For 16 crystals of space group Cm, the minimum direct gaps were calculated with HSEsol using VASP, and the results are given in the table. The crystal structures had previously been relaxed with PBE. Unlike the other quantities, the mean atomic mass was not calculated but derived from the formula.

| crystal | mean atomic mass (u) | minimum direct gap (eV) |
|---|---|---|
| Hf3GeO8 | 61.3 | 4.97 |
| Ti3GeO8 | 28.7 | 4.49 |
| Zr2TiPb3O9 | 66.4 | 4.11 |
| Ba3Ti2SnO9 | 51.4 | 4.10 |
| HfTi2GeO8 | 39.6 | 4.06 |
| HfGeSn2O8 | 51.4 | 3.87 |
| Li4SiGeS6 | 26.7 | 3.56 |
| Al8Sb3As5 | 59.7 | 1.34 |
| Al3GaB2As6 | 51.8 | 0.99 |
| Ge5Te3SeS | 85.7 | 0.95 |
| Ba4Cu2Se3O3 | 80.1 | 0.93 |
| Ge2Sb2S5 | 61.0 | 0.75 |
| Ba4Cu2S3O3 | 68.4 | 0.74 |
| Sn2Pb3SeS4 | 106.6 | 0.39 |
| Ge2Sb2Se5 | 87.1 | 0.34 |
| Ge3TeSeS | 76.1 | 0.26 |

An inverse relation between minimum direct gap and mean atomic mass is seen: the crystals with a larger minimum direct gap mostly show a lower mean atomic mass. Counter to the trend, Hf3GeO8 shows a mean atomic mass of 61.3 u, which is higher than the 26.7 u found for Li4SiGeS6, even though Hf3GeO8 has the larger minimum direct gap (4.97 eV against 3.56 eV). Values of the minimum direct gap range from 0.26 eV for Ge3TeSeS to 4.97 eV for Hf3GeO8. When the table is divided into the 4 crystals that contain titanium and the others, mean minimum direct gaps of 4.19 eV and 1.59 eV are found, respectively.